Table of minimum direct gaps for crystals that contain oxygen

Here are 11 crystals that contain oxygen with their minimum direct gaps. The values were calculated with r2SCAN, using GPAW. Before these calculations, the structures were relaxed with rev-vdW-DF2, which is a different method from the one used for the values here. Unlike the other columns, the mean atomic mass is simply worked out from the formula and is not a computed result.

| crystal | structure | minimum direct gap (eV) | mean atomic mass (u) |
|---|---|---|---|
| CdPbO2 | P4mm | 2.0 | 88 |
| CdSnO2 | P4mm | 1.3 | 66 |
| LiBiO2 | P4mm | 1.9 | 62 |
| GeSnO2 | P4mm | 2.2 | 56 |
| ZnSnO2 | P4mm | 2.2 | 54 |
| ZnGeO2 | Cm | 2.6 | 43 |
| LiSbO2 | P4mm | 2.0 | 40 |
| MgGeO2 | P4/nmm | 1.2 | 32 |
| CdH2O2 | P-3m1 | 2.5 | 29 |
| LiAsO2 | P4mm | 1.8 | 28 |
| LiPO2 | P4mm | 1.7 | 17 |

Of the crystals in the table, ZnGeO2 has the largest minimum direct gap (2.6 eV) and MgGeO2 the smallest minimum direct gap (1.2 eV). I could not find any clear connection between the minimum direct gap and the mean atomic mass in these crystals. Do not expect a simple trend in LiPO2 1.7 eV, LiAsO2 1.8 eV, LiSbO2 2.0 eV, LiBiO2 1.9 eV: a single element moves down its group, but the minimum direct gap neither rises nor falls throughout.